Table of maximum shift of a host atom and outward shift of the neighbours for point defects in crystals that contain niobium

The table lists the maximum shift of a host atom and outward shift of the neighbours of 11 point defects in crystals that contain niobium. All values were calculated with PET-OMat-S in UPET 0.3.1.

```
crystal   crystal structure                               defect  max. shift of a host atom (Å)  mean outward shift of neighbours (Å)
NbCuPd6              P4/mmm  Cu-on-Nb antisite, cell of 32 atoms                           0.01                                 0.004
NbN                 WC type          N vacancy, cell of 35 atoms                           0.01                                 0.012
TiNb                   Cmmm  Ti-on-Nb antisite, cell of 32 atoms                           0.04                                 0.025
NbSi2                I4/mmm         Si vacancy, cell of 26 atoms                           0.07                                 0.014
NbAlRu2              P4/mmm         Ru vacancy, cell of 31 atoms                           0.08                                −0.035
NbC             zinc blende          C vacancy, cell of 31 atoms                           0.12                                −0.122
Nb3Sb                 Pm-3n  Sb-on-Nb antisite, cell of 32 atoms                           0.13                                 0.043
Ta2NbSi6               C222         Nb vacancy, cell of 35 atoms                           0.14                                −0.076
TiNbSi4                Amm2         Nb vacancy, cell of 29 atoms                           0.19                                −0.107
Nb2AsC             P6_3/mmc   As-on-C antisite, cell of 32 atoms                           0.24                                 0.235
NbS2                      –   S vacancy, sheet, cell of 35 atoms                           0.73                                 0.250
```

No consistent relation between the outward shift of the neighbours and the maximum shift of a host atom appears in this set.